**Net spin moments per atom of crystals that contain manganese**

This entry covers 11 crystals that contain manganese. Their net spin moments per atom were calculated with PBE, using CP2K. The crystal structures had been relaxed with PBEsol before these calculations. The mean atomic mass is given for reference. It follows from the formula alone.

| crystal | structure | net moment per atom (μB) | mean atomic mass (u) |
|---|---|---|---|
| BaSrMn2O6 | P-6m2 | 0.60 | 43.08 |
| Li2V3MnO8 | R3m | 0.57 | 24.97 |
| MnAsPO6 | P312 | 0.56 | 28.54 |
| Ti2MnPbO6 | P4/mmm | 0.50 | 45.39 |
| Sr2MnSnO6 | P-3m1 | 0.30 | 44.49 |
| Li2Nb3MnO8 | R3m | 0.15 | 33.97 |
| BaMnSb2 | I4/mmm | 0.00 | 108.95 |
| MnTe | Cmcm | 0.00 | 91.27 |
| MnSn2O4 | I4/mmm | 0.00 | 50.91 |
| MnCdO3 | I4/mcm | 0.00 | 43.07 |
| MnHgTe2 | Pmmm | 0.00 | 127.68 |

In this table, the net spin moment per atom tends to be smaller where the mean atomic mass is higher. Ti2MnPbO6 and MnCdO3 do not fit the tendency. The mean atomic mass is 45.39 u for Ti2MnPbO6 and 43.07 u for MnCdO3. The net spin moment per atom is 0.50 μB for Ti2MnPbO6 and 0.00 μB for MnCdO3, so the net spin moment per atom of Ti2MnPbO6 is larger. Averaged over the 8 crystals that contain oxygen, the net spin moment per atom is 0.34 μB. Averaged over all others, it is 0.00 μB.